Calculated band gap and surface energy of films that contain tellurium

Listed below are 15 films that contain tellurium with their band gap and surface energy. All values were calculated with PBE in GPAW.

```
crystal,crystal structure,film,band gap (eV),surface energy (J/m²)
MgTe(110),zinc blende,9.2 Å,2.6,0.31
KNaTe(001),Pnma,4.7 Å,1.9,0.21
CdTe(10-10),wurtzite,4.0 Å,1.7,0.16
LiInTe2(110),I-42d,9.2 Å,1.7,0.28
Ga2SiTe(11-20),P3m1,4.1 Å,1.4,0.37
Cd6TeSe2S3(10-10),P31m,13.0 Å,1.3,0.24
Cd2HgTe3(100),I-4m2,7.1 Å,1.2,0.19
InSb3Te4Se2(010),Cm,8.4 Å,1.1,0.14
AlCuTe2(110),I-42d,8.6 Å,1.0,0.32
Ge2SnTe2Se(11-20),P3m1,8.5 Å,0.7,0.21
SnPbTeS(010),Cm,6.6 Å,0.5,0.32
HgTe(110),zinc blende,14.1 Å,0.3,0.17
LiGaTe2(11-20),R3m,19.8 Å,0.3,0.13
Hf5Te4(001),I4/m,7.6 Å,0.0,1.16
Sn3TeSe2(100),Immm,6.5 Å,0.0,0.39
```

No clear relation between the surface energy and the band gap can be seen in this table. Of all crystals listed, Hf5Te4(001) has the highest surface energy, at 1.16 J/m², and LiGaTe2(11-20) the lowest, at 0.13 J/m².